For 9 crystals of two elements, the density, volume per atom and formation energy given below were obtained from PBEsol calculations carried out in the unnamed code. The mean atomic mass is not a result of the calculations but follows directly from the chemical formula.

| crystal | structure | density (g/cm³) | volume per atom (Å³) | formation energy (eV/atom) | mean atomic mass (u) |
|---|---|---|---|---|---|
| Cd4Ni | I4/mmm | 7.9 | 21.3 | 0.15 | 101.7 |
| Cu3Ge | P6_3/mmc | 8.9 | 12.2 | −0.03 | 65.8 |
| TaMo2 | Fmmm | 12.9 | 16.0 | −0.09 | 124.3 |
| GaFe3 | Cu3Au type | 8.5 | 11.6 | −0.14 | 59.3 |
| Ti3In | P6_3/mmc | 6.1 | 17.5 | −0.17 | 64.6 |
| TaAl | P4/mmm | 10.5 | 16.4 | −0.22 | 104.0 |
| TiAl | Pmma | 3.9 | 15.8 | −0.37 | 37.4 |
| K2Se3 | Cmc2_1 | 3.6 | 29.2 | −0.80 | 63.0 |
| OsO2 | rutile | 11.7 | 10.5 | −0.98 | 74.1 |

Mean atomic mass and density are positively correlated in this set: crystals whose mean atomic mass is higher mostly have a higher density. Compared with Cu3Ge, Cd4Ni combines a higher mean atomic mass (101.7 u versus 65.8 u) with a lower density (7.9 g/cm³ versus 8.9 g/cm³), contrary to the tendency stated above. The lower density of Cd4Ni compared with Cu3Ge, despite its heavier atoms, follows from its volume per atom of 21.3 Å³, against 12.2 Å³. Density being mean atomic mass over volume per atom, no other factor is involved. The highest density in the table belongs to TaMo2 (12.9 g/cm³), the lowest density to K2Se3 (3.6 g/cm³).